# Table of lattice parameter a and density of states near the Fermi level for a set of crystals of space group I4/mcm

For 12 crystals of space group I4/mcm, the lattice parameter a and density of states near the Fermi level have been calculated with PBE, using CP2K. The results are collected in the table below.

```
crystal,a (Å),DOS within 0.2 eV of the Fermi level (states/eV per atom)
PdPb2,7.0909,0.520
MnGe2,6.0312,0.509
InAgSe2,7.5976,0.028
Ta2Co,6.1172,0.872
Zr2Ni,6.4945,1.076
Ta2Si,6.1840,0.558
Sc2Co,6.2902,1.236
CaOsSe3,6.3609,0.689
CaOsS3,6.0100,0.693
Pd2B,5.4308,0.405
CaOsO3,5.5946,0.595
Ta2Ni,6.2159,0.991
```

The highest density of states near the Fermi level in the table belongs to Sc2Co (1.236 states/eV per atom), the lowest to InAgSe2 (0.028 states/eV per atom). For these crystals, lattice parameter a and density of states near the Fermi level appear to vary independently of each other. In the series CaOsO3 0.595 states/eV per atom, CaOsS3 0.693 states/eV per atom, CaOsSe3 0.689 states/eV per atom, only one element changes, moving down a single group of the periodic table, yet the density of states near the Fermi level does not change in one direction throughout. An almost identical lattice parameter a, 6.2902 Å for Sc2Co and 6.3609 Å for CaOsSe3, does not lead to a similar density of states near the Fermi level. The values are 1.236 states/eV per atom and 0.689 states/eV per atom.